Calculated volume per atom, formation energy and density of crystals that contain iridium

Using the unnamed code with r2SCAN+SOC, we calculated the volume per atom, formation energy and density of 15 crystals that contain iridium. Here are the numbers. The mean atomic mass in the table comes straight from the formula, not from the calculations.

```json
[
  {"crystal": "YIr5 (P6/mmm)", "mean atomic mass (u)": 175.0, "volume per atom (Å³)": 17.215, "formation energy (eV/atom)": -0.32, "density (g/cm³)": 16.880},
  {"crystal": "RhIrMo6 (Pm-3)", "mean atomic mass (u)": 108.9, "volume per atom (Å³)": 15.273, "formation energy (eV/atom)": -0.05, "density (g/cm³)": 11.835},
  {"crystal": "Ta6RhIr (Pm-3)", "mean atomic mass (u)": 172.6, "volume per atom (Å³)": 16.949, "formation energy (eV/atom)": -0.46, "density (g/cm³)": 16.910},
  {"crystal": "TiIrRuW (P4mm)", "mean atomic mass (u)": 131.2, "volume per atom (Å³)": 15.041, "formation energy (eV/atom)": -0.22, "density (g/cm³)": 14.489},
  {"crystal": "RhIrMo6 (P-4m2)", "mean atomic mass (u)": 108.9, "volume per atom (Å³)": 15.271, "formation energy (eV/atom)": -0.05, "density (g/cm³)": 11.836},
  {"crystal": "VIrRuGe (P4mm)", "mean atomic mass (u)": 104.2, "volume per atom (Å³)": 13.711, "formation energy (eV/atom)": -0.23, "density (g/cm³)": 12.621},
  {"crystal": "IrB2 (P6_3/mmc)", "mean atomic mass (u)": 71.3, "volume per atom (Å³)": 9.493, "formation energy (eV/atom)": -0.05, "density (g/cm³)": 12.468},
  {"crystal": "LaIrGe (I4_1md)", "mean atomic mass (u)": 134.6, "volume per atom (Å³)": 22.680, "formation energy (eV/atom)": -0.93, "density (g/cm³)": 9.854},
  {"crystal": "TaIr3 (Cu3Au type)", "mean atomic mass (u)": 189.4, "volume per atom (Å³)": 14.805, "formation energy (eV/atom)": -0.74, "density (g/cm³)": 21.244},
  {"crystal": "VIr3 (P6_3/mmc)", "mean atomic mass (u)": 156.9, "volume per atom (Å³)": 13.775, "formation energy (eV/atom)": -0.55, "density (g/cm³)": 18.913},
  {"crystal": "In2CuIr (P4/mmm)", "mean atomic mass (u)": 121.4, "volume per atom (Å³)": 16.802, "formation energy (eV/atom)": 0.00, "density (g/cm³)": 11.993},
  {"crystal": "ZnGaCuIr (I-4m2)", "mean atomic mass (u)": 97.7, "volume per atom (Å³)": 13.289, "formation energy (eV/atom)": -0.25, "density (g/cm³)": 12.211},
  {"crystal": "RhIrW6 (Pm-3)", "mean atomic mass (u)": 174.8, "volume per atom (Å³)": 15.487, "formation energy (eV/atom)": 0.05, "density (g/cm³)": 18.739},
  {"crystal": "IrMo3 (Pm-3n)", "mean atomic mass (u)": 120.0, "volume per atom (Å³)": 15.330, "formation energy (eV/atom)": -0.10, "density (g/cm³)": 13.000},
  {"crystal": "V5Ir (Cmmm)", "mean atomic mass (u)": 74.5, "volume per atom (Å³)": 13.234, "formation energy (eV/atom)": -0.36, "density (g/cm³)": 9.346}
]
```

There is a tendency for a higher mean atomic mass to come with a larger volume per atom, with some exceptions. The trend does not hold for TaIr3 and In2CuIr. The mean atomic mass is 189.4 u for TaIr3 and 121.4 u for In2CuIr, while the volume per atom is 14.805 Å³ for TaIr3, which is smaller than the 16.802 Å³ of In2CuIr. We see this again when comparing VIr3 with RhIrMo6 (Pm-3). The mean atomic mass is 156.9 u for VIr3 and 108.9 u for RhIrMo6 (Pm-3), and the volume per atom is 13.775 Å³ and 15.273 Å³ respectively, so VIr3 combines the higher mean atomic mass with the smaller volume per atom of the two. Looking at the volume per atom, LaIrGe comes out on top with 22.680 Å³, and IrB2 comes last with 9.493 Å³. One limit to keep in mind: calculations of this kind do not show whether a crystal can be made, and some of these exist only on paper.